Formation energy and mean nearest-neighbour distance across crystals that contain oxygen

This brief covers 14 crystals that contain oxygen. The formation energy and mean nearest-neighbour distance in the table come from my PBEsol calculations in Quantum ESPRESSO.

```
crystal        structure  formation energy (eV/atom)  mean nearest-neighbour distance (Å)
Cu7AgO4             C2/m                      -0.354                                 1.85
ZnSnO3            I4/mcm                      -1.261                                 2.06
TaIr2WO8            Cmm2                      -1.642                                 1.96
Ga3As2PO12            C2                      -1.712                                 1.69
HfWSn2O8            Pmmm                      -2.145                                 2.03
NbVO4              P-4m2                      -2.443                                 1.96
Si2GeO6               C2                      -2.451                                 1.63
PbZrO3              I4/m                      -2.497                                 2.02
ZrHfTi2Pb4O12       I4mm                      -2.498                                 2.04
Li2TaNbO6           I4mm                      -2.631                                 1.93
TiNbV2O8            Immm                      -2.676                                 1.94
La2AlFeO6          Fm-3m                      -2.891                                 2.04
SrZr2PbO6           Amm2                      -2.971                                 2.15
Ca4Al6O13          I-43m                      -3.071                                 1.87
```

The formation energy does not follow the mean nearest-neighbour distance in any clear way here. ZnSnO3 and La2AlFeO6 have nearly the same mean nearest-neighbour distance (2.06 Å and 2.04 Å), but clearly different formation energies: -1.261 eV/atom and -2.891 eV/atom. The highest formation energy in the table belongs to Cu7AgO4, at -0.354 eV/atom, and the lowest to Ca4Al6O13, at -3.071 eV/atom.

Whether each crystal here can actually be made is beyond what these calculations show. Some exist only on paper.